Worked example with lead-doped crystals and their substitution energy, distance to the site's neighbours and change in volume per atom

We calculated the substitution energy, distance to the site's neighbours and change in volume per atom for 18 lead-doped crystals and collected the results in the table below. The method was PBE, and the program was VASP.

```
crystal     crystal structure                                                              defect  substitution energy (eV)  mean distance to neighbours (Å)  change in volume (%)
Mo3Sb7                  Im-3m                                          Pb-doped, cell of 40 atoms                      1.07                            3.044                   0.5
GaCd2CuSe4              I-42m                                          Pb-doped, cell of 32 atoms                      1.09                            2.820                   2.9
Al3GaSb4                  R3m                                          Pb-doped, cell of 32 atoms                      1.17                            2.942                   2.5
InTl                     R-3m                                          Pb-doped, cell of 32 atoms                     −0.08                            3.494                   0.3
Si2GeSn                  P3m1                                          Pb-doped, cell of 36 atoms                      0.77                            2.664                   0.6
RuSbAs                 Pmn2_1   Pb-doped, −1% biaxial strain in the (010) plane, cell of 24 atoms                      1.81                            2.732                   1.2
Tl                        hcp  Pb-doped, −1% biaxial strain in the (0001) plane, cell of 36 atoms                     −0.01                            3.531                  −0.1
LiAgF2                  I-42d                                          Pb-doped, cell of 32 atoms                      2.77                            2.352                   6.0
In2SbP                    R3m                                          Pb-doped, cell of 28 atoms                      0.84                            2.893                   1.6
Ba3Zr2HfO9             P4/mmm                                          Pb-doped, cell of 30 atoms                      4.00                            3.021                  −0.2
Nb                        bcc                                          Pb-doped, cell of 32 atoms                      0.48                            2.956                   0.9
GaInAs2                   R3m                                          Pb-doped, cell of 28 atoms                      1.11                            2.826                   3.0
Al3CuPt                 P-3m1                                          Pb-doped, cell of 30 atoms                      2.63                            2.937                   2.8
PdPt                     R-3m                                          Pb-doped, cell of 32 atoms                     −0.19                            2.845                   1.6
AlCuSi2N4                 I-4                                          Pb-doped, cell of 32 atoms                      6.28                            2.254                   4.7
Al3GaInN5                 R3m                                          Pb-doped, cell of 40 atoms                      2.40                            2.243                   1.1
LiNbO3                    R3c                                          Pb-doped, cell of 40 atoms                      4.37                            2.522                   5.4
NaFeO2                   C2/m                                          Pb-doped, cell of 32 atoms                      2.24                            2.459                   3.3
```

The largest distance to the site's neighbours in the table belonged to Pb-doped Tl, with 3.531 Å, and the smallest to Pb-doped Al3GaInN5, with 2.243 Å. As a rule, a larger distance to the site's neighbours went along with a smaller change in volume per atom in this table. The rule was a tendency, and it had exceptions. The trend did not hold for every pair. Pb-doped GaInAs2 had the larger distance to the site's neighbours (2.826 Å against 2.243 Å), yet its change in volume per atom (3.0 %) was larger than that of Pb-doped Al3GaInN5 (1.1 %). A close look at Pb-doped AlCuSi2N4 and Pb-doped Al3GaInN5 was useful. Their distance to the site's neighbours was almost equal, 2.254 Å and 2.243 Å, yet the change in volume per atom was 4.7 % for Pb-doped AlCuSi2N4 and 1.1 % for Pb-doped Al3GaInN5.

Each defect was neutral, and each defect energy was taken relative to the pure elements with which atoms were exchanged.